## Calculated maximum zone-centre phonon frequency without LO shift, longitudinal speed of sound and elastic constant C12 of crystals of space group I4mm

The table lists the maximum zone-centre phonon frequency without LO shift, longitudinal speed of sound and elastic constant C12 of 18 crystals of space group I4mm. All values were calculated with PBEsol in the unnamed plane-wave code.

| crystal | max. phonon at Γ, no LO shift (cm⁻¹) | longitudinal speed of sound (km/s) | C12 (GPa) |
|---|---|---|---|
| Nb2VCN2 | 649.3 | 8.398 | 273.73 |
| TaNbMoC3 | 674.1 | 7.655 | 269.51 |
| HfTi2N2O | 651.0 | 7.118 | 236.69 |
| ZrTiVN3 | 662.6 | 8.739 | 234.11 |
| ZrTi2N2O | 622.0 | 8.409 | 224.69 |
| TiTaNbC3 | 699.8 | 8.101 | 218.83 |
| HfTi2CN2 | 663.5 | 7.967 | 192.53 |
| Ti2VC2N | 679.8 | 10.255 | 189.56 |
| AlNiPt | 334.6 | 5.023 | 167.42 |
| Ti3NbGe2 | 355.1 | 5.965 | 146.90 |
| AlCoCu | 328.7 | 6.279 | 139.68 |
| HfWSi | 320.8 | 4.740 | 139.08 |
| ZrTaCu | 193.8 | 4.198 | 128.53 |
| ScIrSi3 | 459.9 | 5.409 | 101.74 |
| TiAlIr | 372.9 | 5.311 | 100.51 |
| Ti2V2Si4As3P | 517.7 | 7.540 | 29.62 |
| BaAl3Cu | 278.5 | 5.021 | 20.19 |
| BaZn3Ga | 174.6 | 3.620 | 12.35 |

In most cases, a higher elastic constant C12 goes with a higher maximum zone-centre phonon frequency without LO shift. Nb2VCN2 and TiTaNbC3 go against this tendency. The elastic constant C12 of Nb2VCN2 is higher, 273.73 GPa against 218.83 GPa. Yet its maximum zone-centre phonon frequency without LO shift is lower, 649.3 cm⁻¹ against 699.8 cm⁻¹. The same holds for AlCoCu and Ti2V2Si4As3P. The elastic constant C12 of AlCoCu is 139.68 GPa, and that of Ti2V2Si4As3P is 29.62 GPa. So AlCoCu has the higher elastic constant C12. But the maximum zone-centre phonon frequency without LO shift of AlCoCu is lower, with 328.7 cm⁻¹ against 517.7 cm⁻¹. The elastic constant C12 ranges from 12.35 GPa for BaZn3Ga to 273.73 GPa for Nb2VCN2.